For 14 crystals that contain bismuth, the band gap and maximum atomic spin moment were determined by calculation. The method was HSE06 and the code was VASP 6.6.1. Prior to these calculations, all structures were relaxed using PBE. Unlike the other columns, the mean atomic mass is determined by the formula and not by calculation.

| crystal | structure | mean atomic mass (u) | band gap (eV) | max. spin moment of an atom (μB) |
|---|---|---|---|---|
| LaFe2BiO6 | R3 | 56 | 3.250 | 4.13 |
| AlFeBi2O6 | R3 | 60 | 3.136 | 4.20 |
| ScFe2BiO6 | R3 | 46 | 2.967 | 4.14 |
| InFe2BiO6 | R3 | 53 | 2.725 | 4.15 |
| Cs2VBiO4 | C2 | 74 | 2.091 | 1.68 |
| ScMn2BiO6 | R3 | 46 | 0.656 | 4.33 |
| RuBiO3 | R3m | 72 | 0.000 | 0.79 |
| Fe3Bi3S8 | R-3m | 75 | 0.000 | 3.74 |
| GdPtBi | half-Heusler | 187 | 0.000 | 6.92 |
| FeRuBi2O6 | Cm | 67 | 0.000 | 4.19 |
| LaGdPt2Bi2 | P-4m2 | 184 | 0.000 | 6.92 |
| Mn2BiSbO6 | R3 | 54 | 0.000 | 4.05 |
| AlRuBi2O6 | R3 | 64 | 0.000 | 0.77 |
| La2RuBiO6 | R3 | 68 | 0.000 | 0.83 |

The maximum atomic spin moment and the band gap do not appear to be related in any systematic way here.

Whether all of these crystals can actually be prepared is not addressed by calculations of this type, and several exist only in theory.